## Calculated work function and density of states near the Fermi level for films with (110) faces

Below are calculated values of the work function and density of states near the Fermi level for 14 films with (110) faces. The method throughout was WC, run in GPAW. Before these calculations, all structures were relaxed with r2SCAN.

```json
[
  {"crystal": "TiFe(110)", "crystal structure": "CsCl type", "film": "4.1 Å", "work function (eV)": 4.338, "DOS within 0.2 eV of the Fermi level (states/eV per atom)": 1.47},
  {"crystal": "Ti2AlCu(110)", "crystal structure": "Pmmm", "film": "4.6 Å", "work function (eV)": 4.576, "DOS within 0.2 eV of the Fermi level (states/eV per atom)": 1.35},
  {"crystal": "YAg(110)", "crystal structure": "CsCl type", "film": "15.2 Å", "work function (eV)": 3.371, "DOS within 0.2 eV of the Fermi level (states/eV per atom)": 0.82},
  {"crystal": "Mo(110)", "crystal structure": "bcc", "film": "11.1 Å", "work function (eV)": 4.592, "DOS within 0.2 eV of the Fermi level (states/eV per atom)": 0.80},
  {"crystal": "FeSi2(110)", "crystal structure": "fluorite", "film": "7.6 Å", "work function (eV)": 4.820, "DOS within 0.2 eV of the Fermi level (states/eV per atom)": 0.71},
  {"crystal": "CaHg(110)", "crystal structure": "CsCl type", "film": "15.8 Å", "work function (eV)": 3.222, "DOS within 0.2 eV of the Fermi level (states/eV per atom)": 0.66},
  {"crystal": "MnRhSb(110)", "crystal structure": "half-Heusler", "film": "10.6 Å", "work function (eV)": 4.443, "DOS within 0.2 eV of the Fermi level (states/eV per atom)": 0.65},
  {"crystal": "MoAs2(110)", "crystal structure": "C2/m", "film": "9.1 Å", "work function (eV)": 4.790, "DOS within 0.2 eV of the Fermi level (states/eV per atom)": 0.62},
  {"crystal": "LiPd2Ge(110)", "crystal structure": "Heusler", "film": "10.6 Å", "work function (eV)": 4.203, "DOS within 0.2 eV of the Fermi level (states/eV per atom)": 0.44},
  {"crystal": "SnAs(110)", "crystal structure": "rock salt", "film": "16.2 Å", "work function (eV)": 4.595, "DOS within 0.2 eV of the Fermi level (states/eV per atom)": 0.43},
  {"crystal": "Li2GaAu(110)", "crystal structure": "F-43m", "film": "6.5 Å", "work function (eV)": 3.694, "DOS within 0.2 eV of the Fermi level (states/eV per atom)": 0.36},
  {"crystal": "LiCdPtSn(110)", "crystal structure": "F-43m", "film": "9.2 Å", "work function (eV)": 4.001, "DOS within 0.2 eV of the Fermi level (states/eV per atom)": 0.33},
  {"crystal": "ScAl2GaP4(110)", "crystal structure": "P4/mmm", "film": "5.2 Å", "work function (eV)": 4.744, "DOS within 0.2 eV of the Fermi level (states/eV per atom)": 0.28},
  {"crystal": "Ag5Au4(110)", "crystal structure": "I4/mmm", "film": "18.3 Å", "work function (eV)": 4.758, "DOS within 0.2 eV of the Fermi level (states/eV per atom)": 0.26}
]
```

Density of states near the Fermi level and work function do not appear to be connected in any clear way across these crystals. With a density of states near the Fermi level of 0.66 states/eV per atom, CaHg(110) is very near MnRhSb(110) at 0.65 states/eV per atom. The work function is another matter: 3.222 eV against 4.443 eV. The highest density of states near the Fermi level in the table belongs to TiFe(110) (1.47 states/eV per atom), and the lowest to Ag5Au4(110) (0.26 states/eV per atom). Taking only the 3 crystals that contain lithium gives a mean density of states near the Fermi level of 0.38 states/eV per atom. The rest of the table gives 0.73 states/eV per atom.